## Nickel vacancies, defect formation energy and density of states near the Fermi level

Here you find 14 nickel vacancies, each with its defect formation energy and density of states near the Fermi level. These numbers come from PBE calculations run in VASP 6.6.1.

```json
[
  {"crystal": "Ni3PtSi4", "crystal structure": "Pmc2_1", "defect": "Ni vacancy (site 1 of 3), cell of 31 atoms", "defect formation energy (eV)": 2.02, "DOS within 0.4 eV of the Fermi level (states/eV per atom)": 0.30},
  {"crystal": "Al3Ni2", "crystal structure": "P-3m1", "defect": "Ni vacancy, cell of 29 atoms", "defect formation energy (eV)": 2.01, "DOS within 0.4 eV of the Fermi level (states/eV per atom)": 0.31},
  {"crystal": "Ni5Pt3Si8", "crystal structure": "Pm", "defect": "Ni vacancy (site 4 of 5), cell of 31 atoms", "defect formation energy (eV)": 1.79, "DOS within 0.4 eV of the Fermi level (states/eV per atom)": 0.30},
  {"crystal": "FeNi6Pt", "crystal structure": "P4/mmm", "defect": "Ni vacancy (next to 4 Fe and 8 Ni), cell of 31 atoms", "defect formation energy (eV)": 1.66, "DOS within 0.4 eV of the Fermi level (states/eV per atom)": 1.23},
  {"crystal": "FeNi6Os", "crystal structure": "C2/m", "defect": "Ni vacancy (next to 2 Fe, 8 Ni and 2 Os), cell of 31 atoms", "defect formation energy (eV)": 1.55, "DOS within 0.4 eV of the Fermi level (states/eV per atom)": 1.25},
  {"crystal": "Ni3Sn", "crystal structure": "P6_3/mmc", "defect": "Ni vacancy, cell of 23 atoms", "defect formation energy (eV)": 0.81, "DOS within 0.4 eV of the Fermi level (states/eV per atom)": 0.83},
  {"crystal": "TiNi", "crystal structure": "P2_1/m", "defect": "Ni vacancy, −1.5% biaxial strain in the (010) plane, cell of 23 atoms", "defect formation energy (eV)": 1.21, "DOS within 0.4 eV of the Fermi level (states/eV per atom)": 1.08},
  {"crystal": "NiPdSi2", "crystal structure": "Pmn2_1", "defect": "Ni vacancy, cell of 31 atoms", "defect formation energy (eV)": 1.91, "DOS within 0.4 eV of the Fermi level (states/eV per atom)": 0.30},
  {"crystal": "NiSb", "crystal structure": "NiAs type", "defect": "Ni vacancy, cell of 47 atoms", "defect formation energy (eV)": 0.10, "DOS within 0.4 eV of the Fermi level (states/eV per atom)": 0.60},
  {"crystal": "LiAl2Ni", "crystal structure": "Heusler", "defect": "Ni vacancy, cell of 31 atoms", "defect formation energy (eV)": 2.55, "DOS within 0.4 eV of the Fermi level (states/eV per atom)": 0.25},
  {"crystal": "ZnNi", "crystal structure": "P4/mmm", "defect": "Ni vacancy, cell of 31 atoms", "defect formation energy (eV)": 0.96, "DOS within 0.4 eV of the Fermi level (states/eV per atom)": 0.41},
  {"crystal": "Fe2Ni3Pt3", "crystal structure": "P-4m2", "defect": "Ni vacancy (next to 4 Fe, 4 Ni and 4 Pt), cell of 31 atoms", "defect formation energy (eV)": 1.57, "DOS within 0.4 eV of the Fermi level (states/eV per atom)": 0.94},
  {"crystal": "Co2NiSi6", "crystal structure": "P-3m1", "defect": "Ni vacancy, cell of 35 atoms", "defect formation energy (eV)": 2.46, "DOS within 0.4 eV of the Fermi level (states/eV per atom)": 0.28},
  {"crystal": "YNi5", "crystal structure": "P6/mmm", "defect": "Ni vacancy (8-fold site), cell of 35 atoms", "defect formation energy (eV)": 1.70, "DOS within 0.4 eV of the Fermi level (states/eV per atom)": 1.15}
]
```

The density of states near the Fermi level is highest for the Ni vacancy in FeNi6Os (1.25 states/eV per atom) and lowest for the Ni vacancy in LiAl2Ni (0.25 states/eV per atom). Crystals with a higher density of states near the Fermi level mostly have a lower defect formation energy. This does not hold for the Ni vacancy in FeNi6Pt and the Ni vacancy in NiSb. The density of states near the Fermi level of the Ni vacancy in FeNi6Pt is higher (1.23 states/eV per atom against 0.60 states/eV per atom), but its defect formation energy of 1.66 eV is higher than the 0.10 eV of the Ni vacancy in NiSb. Each defect is neutral, and its energy assumes that atoms are exchanged with the pure elements.